With PBEsol in VASP, the maximum atomic spin moment and gap between filled and empty levels were calculated for 8 point defects in crystals that contain gallium. The results are listed in the table.

```
crystal      crystal structure                                                                         defect  max. spin moment of an atom (μB)  gap between filled and empty levels (eV)
GaP                       R-3m  Ga-on-P antisite, +0.75% biaxial strain in the (0001) plane, cell of 28 atoms                               0.0                                      0.00
Al2GaInN4                   Pm                                                     Hg-doped, cell of 32 atoms                               0.1                                      0.00
NaGaSi2O6                 C2/c                                                     Cd-doped, cell of 40 atoms                               0.1                                      0.00
NbGaO4                    C2/m                                                                         25% Zn                               0.2                                      0.03
LiGaSeS                 Pmn2_1                                                                       12.5% As                               0.3                                      0.25
Na2GaCoO4                 C2/m                                                      N-doped, cell of 32 atoms                               0.3                                      0.39
Al2GaInSe6                  P1                                                                         25% Ti                               0.7                                      0.15
Al3Ga3In2N8                 Pm                                                     Mn-doped, cell of 32 atoms                               3.4                                      0.07
```

On the whole, the gap between filled and empty levels is larger in crystals whose maximum atomic spin moment is larger. The trend is not without exceptions. Mn-doped Al3Ga3In2N8 is an exception. Its maximum atomic spin moment is larger than that of N-doped Na2GaCoO4 (3.4 μB against 0.3 μB). Yet its gap between filled and empty levels, 0.07 eV, is smaller than that of N-doped Na2GaCoO4, 0.39 eV.